Films that contain tellurium: electron affinity and band gap

Calculated with HSEsol in VASP 6.6.1, the electron affinity and band gap of 11 films that contain tellurium are collected in the table below. Structures used here come from an earlier relaxation with PBE.

| crystal | crystal structure | film | electron affinity (eV) | band gap (eV) |
|---|---|---|---|---|
| In2TeS(100) | Pmn2_1 | 6.4 Å | 4.93 | 0.889 |
| ZnHg2Te3(010) | Imm2 | 20.6 Å | 4.65 | 0.853 |
| InTe(100) | I4/mcm | 8.6 Å | 4.49 | 1.020 |
| GeTe(11-20) | R3m | 6.3 Å | 4.36 | 0.991 |
| HgTe(110) | zinc blende | 7.1 Å | 4.19 | 1.288 |
| GeSnSb2Te5(010) | Cm | 12.4 Å | 4.08 | 0.786 |
| Ge2SnTeSe2(11-20) | P3m1 | 4.1 Å | 3.86 | 1.533 |
| Cd2TeSe(11-20) | P3m1 | 6.8 Å | 3.80 | 2.411 |
| HgZnTe2(11-20) | P3m1 | 4.5 Å | 3.33 | 2.717 |
| NaAuTe(11-20) | P6_3/mmc | 9.4 Å | 3.06 | 2.769 |
| RbCuTe(100) | P4/nmm | 7.1 Å | 1.96 | 1.699 |

With 4.93 eV, In2TeS(100) has the largest electron affinity listed, while RbCuTe(100) has the smallest at 1.96 eV. Electron affinity and band gap tend to move in opposite directions here: a larger band gap mostly comes with a smaller electron affinity. One exception is InTe(100): its band gap is larger than that of GeSnSb2Te5(010) (1.020 eV against 0.786 eV), yet its electron affinity is larger (4.49 eV against 4.08 eV). Similarly, the band gap of HgZnTe2(11-20) (2.717 eV) is larger than that of RbCuTe(100) (1.699 eV), and yet the electron affinity of HgZnTe2(11-20), 3.33 eV, is larger than the 1.96 eV of RbCuTe(100).